# Overview of the calculated surface energy, work function and mean nearest-neighbour distance of films with (100) faces

For 9 films with (100) faces, the surface energy, work function and mean nearest-neighbour distance were calculated with PBE using GPAW 26.7.0, and the results are given in the table.

| crystal | crystal structure | film | surface energy (J/m²) | work function (eV) | mean nearest-neighbour distance (Å) |
|---|---|---|---|---|---|
| CrGeTe2(100) | Pnnm | 13.6 Å | 0.301 | 4.457 | 2.808 |
| Cu2AgAuSn2(100) | I4mm | 4.2 Å | 0.692 | 4.225 | 2.612 |
| ZrSnTe(100) | P4/nmm | 10.3 Å | 0.844 | 4.309 | 2.965 |
| ZnAl4Pd(100) | I422 | 12.4 Å | 1.042 | 4.277 | 2.568 |
| PdIrGe(100) | P4/nmm | 3.9 Å | 1.403 | 4.951 | 2.519 |
| WO2(100) | rutile | 15.0 Å | 1.433 | 5.891 | 1.950 |
| ZrHfO4(100) | Cmmm | 3.5 Å | 1.942 | 5.839 | 2.059 |
| RuAs2(100) | Pnnm | 11.0 Å | 1.946 | 4.777 | 2.420 |
| VWSi4(100) | C2/m | 7.9 Å | 2.252 | 4.285 | 2.516 |

Crystals with a larger mean nearest-neighbour distance tend to have a smaller work function. An exception to this tendency is provided by CrGeTe2(100) and ZnAl4Pd(100): CrGeTe2(100) has the larger mean nearest-neighbour distance of the two (2.808 Å against 2.568 Å), yet its work function (4.457 eV) is larger than that of ZnAl4Pd(100) (4.277 eV). Values of the work function range from 4.225 eV for Cu2AgAuSn2(100) to 5.891 eV for WO2(100).